For 20 crystals that contain magnesium, we collect here the shear modulus, transverse speed of sound and minimum optical phonon frequency as calculated with PET-MAD-S 1.6 using UPET 0.3.1.

| crystal | shear modulus (GPa) | transverse speed of sound (km/s) | min. optical phonon at Γ (cm⁻¹) |
|---|---|---|---|
| Mg5Te4S (I4/mmm) | 30.4 | 2.6 | -125.6 |
| MgCuAg (Imma) | 38.7 | 2.4 | 23.2 |
| MgCdSn3Se5 (Cm) | 9.8 | 1.3 | 26.6 |
| MgZnTe2 (R3m) | 17.4 | 1.9 | 43.3 |
| Mg4TeS3 (P3m1) | 18.6 | 2.6 | 46.4 |
| Mg4CdSe4S (Imm2) | 17.7 | 2.2 | 47.5 |
| MgTiCu2Te4 (I-4) | 11.0 | 1.5 | 49.8 |
| BaMgCl2F2 (Cm) | 14.1 | 2.0 | 53.1 |
| Mg3Te2Se (I-4m2) | 14.8 | 2.0 | 53.5 |
| MgCu2GeTe4 (I-4) | 18.9 | 1.9 | 53.8 |
| Mg2PbSe3 (P-3m1) | 35.0 | 2.5 | 57.3 |
| Mg4PbS5 (I4/mmm) | 43.7 | 3.4 | 57.5 |
| Mg10AlTl (C2) | 19.2 | 2.5 | 59.3 |
| MgSiSbAs (I2_12_12_1) | 26.2 | 2.6 | 71.0 |
| MgBe4Se4S (Imm2) | 43.5 | 3.4 | 73.2 |
| Mg2PBr (P3m1) | 21.8 | 2.7 | 79.1 |
| MgPbS2 (R-3m) | 37.2 | 2.6 | 81.2 |
| MgS (wurtzite) | 19.7 | 3.1 | 88.8 |
| K2Mg2SbP (P4mm) | 20.1 | 2.7 | 89.4 |
| MgNbMo2 (P2/m) | 68.9 | 3.0 | 135.2 |

Looking down the table, the crystals with a higher transverse speed of sound mostly show a higher shear modulus as well. Not every crystal follows this pattern. Compare MgS and MgCuAg, whose transverse speed of sound values are 3.1 km/s and 2.4 km/s, respectively. Although the transverse speed of sound of MgS is higher, its shear modulus (19.7 GPa) is lower than that of MgCuAg (38.7 GPa). The tendency fails for K2Mg2SbP and Mg2PbSe3 too. Here K2Mg2SbP is the one with the higher transverse speed of sound, 2.7 km/s as opposed to 2.5 km/s, while its shear modulus is lower than that of Mg2PbSe3 (20.1 GPa and 35.0 GPa). The phonon frequencies below follow the usual convention, with imaginary frequencies written as negative numbers. A structure with such a value is not stable in the form shown.